## Calculated distance to the site's neighbours, change in volume per atom, substitution energy and density of states near the Fermi level for a set of carbon-doped crystals that contain nitrogen

For 13 carbon-doped crystals that contain nitrogen, the distance to the site's neighbours, change in volume per atom, substitution energy and density of states near the Fermi level given here were obtained from calculations with PBEsol, performed in Quantum ESPRESSO 7.5.

```json
[
  {"crystal": "AlGaAsN", "crystal structure": "P3m1", "defect": "C-doped, cell of 36 atoms", "mean distance to neighbours (Å)": 2.0322, "change in volume (%)": -0.298, "substitution energy (eV)": 1.3, "DOS within 0.4 eV of the Fermi level (states/eV per atom)": 0.115},
  {"crystal": "ZrN", "crystal structure": "NiAs type", "defect": "C-doped, +0.8% biaxial strain in the (0001) plane, cell of 36 atoms", "mean distance to neighbours (Å)": 2.2846, "change in volume (%)": 0.148, "substitution energy (eV)": 2.2, "DOS within 0.4 eV of the Fermi level (states/eV per atom)": 0.263},
  {"crystal": "HfN", "crystal structure": "rock salt", "defect": "C-doped, cell of 32 atoms", "mean distance to neighbours (Å)": 2.2375, "change in volume (%)": 0.476, "substitution energy (eV)": 1.4, "DOS within 0.4 eV of the Fermi level (states/eV per atom)": 0.286},
  {"crystal": "ZrHf3N4", "crystal structure": "Pm-3m", "defect": "C-doped, cell of 32 atoms", "mean distance to neighbours (Å)": 2.2433, "change in volume (%)": 0.489, "substitution energy (eV)": 1.4, "DOS within 0.4 eV of the Fermi level (states/eV per atom)": 0.293},
  {"crystal": "Hf2TiN3", "crystal structure": "Immm", "defect": "C-doped, cell of 30 atoms", "mean distance to neighbours (Å)": 2.1838, "change in volume (%)": 0.506, "substitution energy (eV)": 1.7, "DOS within 0.4 eV of the Fermi level (states/eV per atom)": 0.362},
  {"crystal": "Hf2Ti3N5", "crystal structure": "C2/m", "defect": "C-doped, cell of 30 atoms", "mean distance to neighbours (Å)": 2.1462, "change in volume (%)": 0.386, "substitution energy (eV)": 1.8, "DOS within 0.4 eV of the Fermi level (states/eV per atom)": 0.377},
  {"crystal": "TiMoN2", "crystal structure": "P-3m1", "defect": "C-doped, cell of 36 atoms", "mean distance to neighbours (Å)": 2.1437, "change in volume (%)": 0.438, "substitution energy (eV)": 2.1, "DOS within 0.4 eV of the Fermi level (states/eV per atom)": 0.386},
  {"crystal": "MoN", "crystal structure": "P6_3/mmc", "defect": "C-doped, cell of 32 atoms", "mean distance to neighbours (Å)": 2.1482, "change in volume (%)": 0.226, "substitution energy (eV)": 0.6, "DOS within 0.4 eV of the Fermi level (states/eV per atom)": 0.387},
  {"crystal": "HfTiN2", "crystal structure": "P4/mmm", "defect": "C-doped, cell of 32 atoms", "mean distance to neighbours (Å)": 2.1600, "change in volume (%)": 0.423, "substitution energy (eV)": 1.7, "DOS within 0.4 eV of the Fermi level (states/eV per atom)": 0.390},
  {"crystal": "CaN2", "crystal structure": "I4/mmm", "defect": "C-doped, cell of 24 atoms", "mean distance to neighbours (Å)": 1.2171, "change in volume (%)": 1.339, "substitution energy (eV)": 0.4, "DOS within 0.4 eV of the Fermi level (states/eV per atom)": 0.426},
  {"crystal": "Ti2AlN", "crystal structure": "P6_3/mmc", "defect": "C-doped, cell of 32 atoms", "mean distance to neighbours (Å)": 2.0756, "change in volume (%)": 0.670, "substitution energy (eV)": 2.1, "DOS within 0.4 eV of the Fermi level (states/eV per atom)": 0.439},
  {"crystal": "Ti2N", "crystal structure": "P4_2/mnm", "defect": "C-doped, cell of 24 atoms", "mean distance to neighbours (Å)": 2.0855, "change in volume (%)": 0.772, "substitution energy (eV)": 2.2, "DOS within 0.4 eV of the Fermi level (states/eV per atom)": 0.516},
  {"crystal": "Ba3NaN", "crystal structure": "P6_3/mmc", "defect": "C-doped, cell of 30 atoms", "mean distance to neighbours (Å)": 2.7422, "change in volume (%)": 0.769, "substitution energy (eV)": 2.8, "DOS within 0.4 eV of the Fermi level (states/eV per atom)": 0.757}
]
```

The highest density of states near the Fermi level in the table belongs to C-doped Ba3NaN, with 0.757 states/eV per atom. The lowest density of states near the Fermi level is that of C-doped AlGaAsN, with 0.115 states/eV per atom. The table shows a tendency for the change in volume per atom to increase along with the density of states near the Fermi level, such that crystals with a higher density of states near the Fermi level mostly have a larger change in volume per atom.

One deviation concerns C-doped MoN and C-doped HfN. The density of states near the Fermi level is higher for C-doped MoN, at 0.387 states/eV per atom against 0.286 states/eV per atom, but the change in volume per atom of C-doped MoN, 0.226 %, is smaller than that of C-doped HfN, 0.476 %. Another exception concerns C-doped HfTiN2, whose density of states near the Fermi level of 0.390 states/eV per atom is higher than the 0.362 states/eV per atom of C-doped Hf2TiN3, while its change in volume per atom of 0.423 % is nonetheless smaller than the 0.506 % of C-doped Hf2TiN3.

The defects are neutral, and their energies correspond to the exchange of atoms with the elements in their pure form.